## Calculated longitudinal speed of sound and volume per atom of crystals that contain magnesium

Calculations with MACE-MPA-0 in MACE 0.3.16 give the longitudinal speed of sound and volume per atom of the 7 crystals that contain magnesium collected in the table.

<table>
<tr><th>crystal</th><th>longitudinal speed of sound (km/s)</th><th>volume per atom (Å³)</th></tr>
<tr><td>MgCd4Te5 (Imm2)</td><td>3.1</td><td>36.391</td></tr>
<tr><td>Mg2CdHgTe3S (Pmm2)</td><td>3.4</td><td>33.139</td></tr>
<tr><td>MgZnCd2Te2Se2 (P1)</td><td>3.5</td><td>30.779</td></tr>
<tr><td>Ca3MgSe4 (Imm2)</td><td>4.4</td><td>30.569</td></tr>
<tr><td>Mg6TeSe4S (P3m1)</td><td>4.7</td><td>27.601</td></tr>
<tr><td>MgZn3CdO5 (Cm)</td><td>5.6</td><td>13.164</td></tr>
<tr><td>MgGa4CdO8 (F-43m)</td><td>6.5</td><td>11.347</td></tr>
</table>

Here longitudinal speed of sound and volume per atom put the crystals in exactly opposite orders, without a single exception. Dividing the table into the 4 crystals that contain tellurium and those that do not gives mean volume per atom values of 31.977 Å³ and 18.360 Å³ respectively. The volume per atom ranges from 11.347 Å³ for MgGa4CdO8 to 36.391 Å³ for MgCd4Te5.